Films with (11-20) faces: work function and density of states near the Fermi level

Below are the work function and density of states near the Fermi level of 11 films with (11-20) faces, each obtained from a PBE calculation in Quantum ESPRESSO.

\begin{tabular}{lrrrr}
\hline
crystal & crystal structure & film & work function (eV) & DOS within 0.2 eV of the Fermi level (states/eV per atom) \\
\hline
Ni(11-20) & – & 8 Å, Ni at the surface & 4.5 & 1.8 \\
Sc4GaIn(11-20) & P-6m2 & 7.4 Å & 3.8 & 1.4 \\
TiCu(11-20) & WC type & 6.8 Å & 3.6 & 1.3 \\
FePd(11-20) & WC type & 8.2 Å & 4.4 & 0.8 \\
SnBi(11-20) & – & 9 Å, Sn at the surface & 4.2 & 0.6 \\
TiNbN2(11-20) & P3m1 & 8.0 Å & 3.5 & 0.6 \\
NbN(11-20) & – & 9 Å, Nb at the surface & 4.1 & 0.6 \\
CoNiAs2(11-20) & P-3m1 & 3.6 Å & 4.8 & 0.5 \\
AlCu(11-20) & WC type & 5.6 Å & 4.0 & 0.4 \\
LuSi2(11-20) & P6/mmm & 6.1 Å & 4.1 & 0.4 \\
Ba2Ca3Si10(11-20) & – & 10 Å, Ba at the surface & 3.0 & 0.2 \\
\hline
\end{tabular}

CoNiAs2(11-20) has the largest work function in the table (4.8 eV), and Ba2Ca3Si10(11-20) has the smallest work function (3.0 eV). In this set, the density of states near the Fermi level is no guide to the work function.